## Calculated minimum direct gap and effective hole mass of crystals that contain strontium

This table contains minimum direct gap and effective hole mass of 9 crystals that contain strontium. The values come from mBJ calculations run in VASP. The crystal structures were relaxed with PBEsol beforehand. The mean atomic mass follows directly from the composition and is not a calculation result.

| crystal | structure | minimum direct gap (eV) | mean atomic mass (u) | hole mass (mₑ) |
|---|---|---|---|---|
| Sr2SnS4 | Ama2 | 3.474 | 60 | 1.44 |
| Sr3HfTi2O9 | P-3m1 | 3.546 | 45 | 1.40 |
| Sr3SeO2 | P-3m1 | 3.521 | 62 | 0.78 |
| Sr2TiO4 | I4/mmm | 3.185 | 41 | 1.78 |
| SrLi2SiO4 | P3_121 | 7.385 | 24 | 4.20 |
| SrCN2 | R-3m | 5.586 | 32 | 1.07 |
| SrLi4Se2I2 | P4/mmm | 2.934 | 59 | 0.94 |
| Sr2HfSnS6 | P-3m1 | 1.568 | 66 | 0.71 |
| SrGa2O4 | Cc | 5.180 | 42 | 2.03 |

SrLi2SiO4 has the largest effective hole mass, at 4.20 mₑ. Sr2HfSnS6 has the smallest, at 0.71 mₑ. Where the effective hole mass is larger, the mean atomic mass is usually lower. The tendency does not hold for Sr2SnS4 compared with SrCN2. With effective hole mass values of 1.44 mₑ and 1.07 mₑ, their mean atomic masses are 60 u and 32 u, so the mean atomic mass of Sr2SnS4 is higher. The 5 crystals that contain oxygen have a mean effective hole mass of 2.04 mₑ. For the others the mean is 1.04 mₑ.